**Calculated density of states near the Fermi level, volume per atom and formation energy of crystals of space group P-6m2**

The density of states near the Fermi level, volume per atom and formation energy given here for 14 crystals of space group P-6m2 are calculated values, obtained with PBE+D3(BJ) in VASP 6.6.1.

| crystal | DOS within 0.2 eV of the Fermi level (states/eV per atom) | volume per atom (Å³) | formation energy (eV/atom) |
|---|---|---|---|
| ScIn2BiP2 | 0.6 | 29.5 | 0.1283 |
| SnTeSe | 0.6 | 27.3 | -0.1040 |
| TaBi2SbBr2 | 0.5 | 25.6 | -0.0600 |
| TaBi2SbCl2 | 0.4 | 24.0 | -0.1585 |
| BiSbAs2Cl2 | 0.5 | 23.5 | 0.0444 |
| WSnSe4 | 0.3 | 22.3 | -0.2221 |
| ScNbSe4 | 1.0 | 22.2 | -0.9168 |
| VTeSe | 0.7 | 21.3 | -0.4731 |
| HfWSe2S2 | 0.2 | 20.5 | -0.9138 |
| ScNbAs2Cl2 | 0.6 | 19.9 | -0.6489 |
| TaVS4 | 0.6 | 17.8 | -1.0580 |
| NbSbAs2F2 | 0.3 | 17.6 | -0.7988 |
| MoAsF | 0.8 | 15.5 | -0.5612 |
| VWO4 | 0.3 | 11.0 | -1.9798 |

Values of formation energy extend from -1.9798 eV/atom, calculated for VWO4, up to 0.1283 eV/atom, calculated for ScIn2BiP2. In most cases, the formation energy is higher where the volume per atom is larger. An exception is formed by ScNbSe4 and MoAsF: ScNbSe4 has the larger volume per atom (22.2 Å³ against 15.5 Å³), yet its formation energy is lower (-0.9168 eV/atom against -0.5612 eV/atom).